The following table gives calculated c/a ratio, volume per atom, shortest interatomic distance and density for 6 crystals of space group P-3m1. The calculations used PBE+D3(BJ) and were carried out in the unnamed plane-wave code.

| crystal | c/a | volume per atom (Å³) | shortest distance (Å) | density (g/cm³) |
|---|---|---|---|---|
| Ge2Sb2Te5 | 4.118 | 30.1 | 2.83 | 6.30 |
| GeSb4Te7 | 5.495 | 30.6 | 2.97 | 6.57 |
| Ta2N | 1.578 | 13.2 | 2.17 | 15.71 |
| W2C | 1.534 | 12.4 | 2.12 | 16.98 |
| BiTe | 5.411 | 33.8 | 3.06 | 8.27 |
| PtTe2 | 1.258 | 24.2 | 2.71 | 10.32 |

Sorted by volume per atom, the crystals appear in exactly the same order as when sorted by shortest interatomic distance, without exception. The largest volume per atom in the table belongs to BiTe, and the smallest volume per atom belongs to W2C.